**Worked example with crystals of three elements: volume per atom and density**

Below you will find 11 crystals of three elements. Their volume per atom and density were calculated with SCAN0, and VASP 6.6.1 was the program used. Strictly speaking, the mean atomic mass is not a result of these calculations but a value that follows from the formula.

```
crystal                     mean atomic mass (u)  volume per atom (Å³)  density (g/cm³)
CdGeN2 (I-42d)                                53                  12.8              6.9
LaCuO2 (R-3m)                                 59                  17.8              5.5
CdGeAs2 (I-42d)                               84                  24.6              5.6
Li2GeTe3 (Imm2)                               78                  29.8              4.4
ZnAl2Te4 (P-42m)                              90                  30.2              4.9
Al2HgTe4 (P-42m)                             109                  31.9              5.7
Li2SnTe3 (Imm2)                               86                  32.1              4.4
Al2CdTe4 (P-42m)                              97                  32.2              5.0
CaAl2Te4 (P-42m)                              86                  36.5              3.9
LiPbBr3 (cubic perovskite)                    91                  40.4              3.7
CsPbBr3 (cubic perovskite)                   116                  41.1              4.7
```

As a general pattern, the mean atomic mass tends to be higher where the volume per atom is larger. Some crystals may not follow it. Not every pair follows it. Compare CaAl2Te4 and Al2HgTe4: the volume per atom of CaAl2Te4 is 36.5 Å³, that of Al2HgTe4 is 31.9 Å³, but for the mean atomic mass we find 86 u for CaAl2Te4 and 109 u for Al2HgTe4, so the mean atomic mass of CaAl2Te4 is lower.

If we average separately, the 3 crystals that contain germanium reach a mean volume per atom of 22.4 Å³, and the rest reach 32.8 Å³. Among these crystals, CsPbBr3 has the largest volume per atom (41.1 Å³). The smallest value, 12.8 Å³, is found for CdGeN2.